**A table of density of states near the Fermi level and Fermi velocity for crystals that contain zinc**

This table lists the density of states near the Fermi level and Fermi velocity of 10 crystals that contain zinc. The values were calculated with r2SCAN in GPAW 26.7.0. The mean atomic mass depends only on the chemical formula. It is therefore not a calculated property.

| crystal | structure | DOS within 0.2 eV of the Fermi level (states/eV per atom) | mean atomic mass (u) | mean Fermi velocity (×10⁵ m/s) |
|---|---|---|---|---|
| ZnCdPt2 | P4/mmm | 0.2 | 141.99 | 10.966 |
| ZnCuH2 | P4/mmm | 0.2 | 32.74 | 9.201 |
| ZnPtGe2 | P-3m1 | 0.4 | 101.43 | 7.979 |
| ZnRh | CsCl type | 0.6 | 84.14 | 5.878 |
| ZrZn3 | Fm-3m | 0.3 | 71.84 | 5.765 |
| LuZn | CsCl type | 0.6 | 120.17 | 5.393 |
| TiZnPt2 | Heusler | 0.6 | 125.85 | 5.017 |
| LuTaZnPt | P4mm | 0.6 | 154.09 | 4.037 |
| Zr2Zn | I4/mmm | 0.9 | 82.61 | 3.355 |
| ZnCuO2 | P3m1 | 0.7 | 40.23 | 2.228 |

Crystals with a higher density of states near the Fermi level tend to have a lower Fermi velocity. This is a general trend and not a strict rule. Comparing ZnPtGe2 and ZrZn3 shows an exception. The density of states near the Fermi level is higher for ZnPtGe2 (0.4 states/eV per atom) than for ZrZn3 (0.3 states/eV per atom). The Fermi velocity, however, is higher for ZnPtGe2 (7.979 ×10⁵ m/s) than for ZrZn3 (5.765 ×10⁵ m/s).